Formation energy, density and mean nearest-neighbour distance for a set of crystals of space group P-4m2 that contain arsenic

For this exercise we computed the formation energy, density and mean nearest-neighbour distance of 10 crystals of space group P-4m2 that contain arsenic with PET-MAD-S 1.6, using UPET 0.3.1, and collected the results in the following table. Unlike the other columns, the mean atomic mass was not calculated but simply follows from the formula of each crystal.

| crystal | formation energy (eV/atom) | density (g/cm³) | mean atomic mass (u) | mean nearest-neighbour distance (Å) |
|---|---|---|---|---|
| In3AgAs2Te2 | -0.3743 | 5.73 | 107.2 | 2.7008 |
| In4As3P | -0.3753 | 5.35 | 89.4 | 2.6141 |
| In4AsP3 | -0.3732 | 4.93 | 78.4 | 2.5708 |
| GaInAsP | -0.4009 | 4.98 | 72.6 | 2.4774 |
| Ga4As3P | -0.4568 | 5.01 | 66.8 | 2.4255 |
| B4Sb3As | 0.2354 | 5.93 | 60.4 | 2.2096 |
| Ga4AsP3 | -0.4960 | 4.45 | 55.8 | 2.3763 |
| Na2MgZnAs2 | -0.6855 | 3.73 | 47.6 | 2.7495 |
| Al4AsP3 | -0.7014 | 2.71 | 34.5 | 2.3867 |
| B2AsN | 0.0667 | 4.77 | 27.6 | 1.7881 |

There is a general tendency in the table for the formation energy to increase as the density increases. You can see an exception in In4As3P and B2AsN: In4As3P has the higher density of the two, 5.35 g/cm³ compared with 4.77 g/cm³, and still its formation energy (-0.3753 eV/atom) is lower than that of B2AsN (0.0667 eV/atom). You will find one more exception when you look at Ga4As3P and In4AsP3: the density of Ga4As3P is higher, 5.01 g/cm³ against 4.93 g/cm³, while its formation energy is still lower, -0.4568 eV/atom compared with -0.3732 eV/atom. If we split the table into the 6 crystals that contain phosphorus and the remaining ones, the mean formation energy is -0.4673 eV/atom for the first group and -0.1894 eV/atom for the second.